## Computed volume per atom and density for a set of crystals of space group Pm-3m

Calculated values of volume per atom and density are given for 14 crystals of space group Pm-3m. All calculations were carried out in the unnamed plane-wave code at the BLYP level.

| crystal | volume per atom (Å³) | density (g/cm³) |
|---|---|---|
| Na | 41.5 | 0.9 |
| Rb | 109.5 | 1.3 |
| Mg | 29.5 | 1.4 |
| Cs | 135.1 | 1.6 |
| Al | 21.7 | 2.1 |
| Ba | 67.5 | 3.4 |
| Zn | 20.3 | 5.3 |
| Ge | 21.9 | 5.5 |
| Sn | 32.0 | 6.2 |
| Ni | 13.2 | 7.4 |
| Co | 12.5 | 7.8 |
| Pb | 37.4 | 9.2 |
| Pt | 19.2 | 16.9 |
| Re | 17.9 | 17.2 |

- In general, the volume per atom is smaller where the density is higher.
- A counterexample is Pb, whose density (9.2 g/cm³) is higher than that of Zn (5.3 g/cm³) but whose volume per atom (37.4 Å³) is larger than the value for Zn (20.3 Å³).
- Because the atoms of Pb are heavier on average (207.2 u against 65.4 u for Zn), Pb is the denser crystal, its larger volume per atom notwithstanding.
- For Cs and Na, the tendency is not followed either. Cs is found to have the higher density of the two (1.6 g/cm³ and 0.9 g/cm³, respectively), whereas the volume per atom calculated for Cs (135.1 Å³) is larger than that calculated for Na (41.5 Å³).
- The mean atomic mass is 132.9 u for Cs and 23.0 u for Na. This difference accounts for the greater density of Cs, even though its volume per atom is larger.
- The volumes per atom range from 12.5 Å³ for Co to 135.1 Å³ for Cs.

The densities from BLYP tend to be slightly too low, since the volumes it gives are usually slightly larger than measured.